The following table reports calculated mean nearest-neighbour distance, density of states near the Fermi level and band gap for 10 crystals that contain sodium. The calculations were made with PW91, and VASP 6.6.1 was used throughout. The mean atomic mass is not a result of the calculations. It follows directly from the chemical formula.

| crystal | structure | mean nearest-neighbour distance (Å) | DOS within 0.2 eV of the Fermi level (states/eV per atom) | band gap (eV) | mean atomic mass (u) |
|---|---|---|---|---|---|
| NaPt3B | P6/mmm | 2.2917 | 0.31 | 0.000 | 123.8 |
| NaBi | P4/mmm | 3.4472 | 0.40 | 0.000 | 116.0 |
| Na2Re2AsP | P4mm | 2.6488 | 0.51 | 0.000 | 87.4 |
| NaAlAg3 | P6/mmm | 2.7933 | 0.27 | 0.000 | 74.7 |
| Na2TaZnO4 | P-6m2 | 2.0408 | 0.13 | 0.000 | 44.5 |
| Na2NbZnO4 | P-6m2 | 2.0499 | 0.12 | 0.000 | 33.5 |
| Na2MnZnO4 | P-6m2 | 1.9646 | 0.54 | 0.000 | 28.8 |
| Na2VZnO4 | P-6m2 | 1.9570 | 0.16 | 0.000 | 28.3 |
| Na2F | CdI2 type | 2.4005 | 0.16 | 0.000 | 21.7 |
| NaO2 | rutile | 1.6557 | 1.73 | 0.000 | 18.3 |

The mean nearest-neighbour distance generally increases with the mean atomic mass. Where the mean atomic mass is higher, the mean nearest-neighbour distance is for the most part larger too. Compare NaPt3B and NaAlAg3: the mean atomic mass is higher for NaPt3B (123.8 u against 74.7 u), whereas the mean nearest-neighbour distance of NaPt3B is smaller (2.2917 Å against 2.7933 Å). This does not follow the tendency. The same irregularity appears in the comparison of Na2TaZnO4 with Na2F. Here the mean atomic mass of Na2TaZnO4 (44.5 u) is higher than that of Na2F (21.7 u), and yet the mean nearest-neighbour distance of Na2TaZnO4 is smaller, 2.0408 Å against 2.4005 Å.

It is common for PW91 to give band gaps smaller than measured ones.